Calculated values of the maximum shift of a host atom, maximum gap near the Fermi level and outward shift of the neighbours are reported here for 6 point defects in crystals that contain aluminium. All calculations used r2SCAN as implemented in VASP 6.6.1.

```
crystal     crystal structure                                                      defect  max. shift of a host atom (Å)  max. gap near the Fermi level (eV)  mean outward shift of neighbours (Å)
GaAlAs2                    Cm                  Al vacancy (site 1 of 3), cell of 23 atoms                            0.1                               1.049                                −0.081
Al2In2BiP3                 Pm  Bi-on-In antisite (next to 1 Bi and 3 P), cell of 32 atoms                            0.3                               0.498                                 0.191
Sc2AlInN4                P2/m           Al-on-Sc antisite (site 2 of 2), cell of 32 atoms                            0.1                               1.938                                −0.088
AlGaAg2Se4                I-4                                Al vacancy, cell of 31 atoms                            0.2                               1.323                                −0.092
Al2InBP4                   Cm                          Al-on-B antisite, cell of 32 atoms                            0.3                               0.838                                 0.233
ScAl2Ga3N6                 Cm                  Ga vacancy (site 3 of 3), cell of 35 atoms                            0.2                               1.626                                 0.180
```

As a rule, though not without exception, the crystals with a larger maximum shift of a host atom show a smaller maximum gap near the Fermi level. The tendency does not hold for the Ga vacancy in ScAl2Ga3N6 and the Al vacancy in GaAlAs2. Although the Ga vacancy in ScAl2Ga3N6 has a larger maximum shift of a host atom (0.2 Å, against 0.1 Å for the Al vacancy in GaAlAs2), its maximum gap near the Fermi level of 1.626 eV is larger than the 1.049 eV of the Al vacancy in GaAlAs2.